Below are 10 crystals that contain lithium. We calculated their maximum atomic spin moment and Fermi velocity with PBEsol, using VASP.

```
crystal      structure  max. spin moment of an atom (μB)  mean Fermi velocity (×10⁵ m/s)
LiTiFePt         F-43m                              0.85                            2.52
LiFeSe2           R-3m                              0.94                            1.16
LiVSe2            R-3m                              1.91                            0.89
LiMnSO            P3m1                              2.06                            2.62
LiFePt2         P4/mmm                              3.12                            3.58
LiMn         CsCl type                              3.55                            2.37
LiDySe2           R-3m                              4.73                            0.55
LiTbBi    half-Heusler                              5.55                            0.53
LiTbSn    half-Heusler                              5.73                            0.24
LiTbSi    half-Heusler                              5.80                            0.23
```

Crystals with a higher Fermi velocity tend to have a smaller maximum atomic spin moment. Compare LiFePt2 (Fermi velocity 3.58 ×10⁵ m/s, maximum atomic spin moment 3.12 μB) with LiFeSe2 (Fermi velocity 1.16 ×10⁵ m/s, maximum atomic spin moment 0.94 μB). LiFePt2 has the higher Fermi velocity, yet the larger maximum atomic spin moment. Compare LiMn with LiVSe2 as well. The Fermi velocity is 2.37 ×10⁵ m/s for LiMn and 0.89 ×10⁵ m/s for LiVSe2. So LiMn has the higher Fermi velocity. But the maximum atomic spin moment of LiMn (3.55 μB) is larger than that of LiVSe2 (1.91 μB). This is a further exception. The Fermi velocity spans from 0.23 ×10⁵ m/s for LiTbSi to 3.58 ×10⁵ m/s for LiFePt2. Of the crystals listed, 3 contain terbium. Their Fermi velocity averages 0.33 ×10⁵ m/s, against 1.96 ×10⁵ m/s for the others.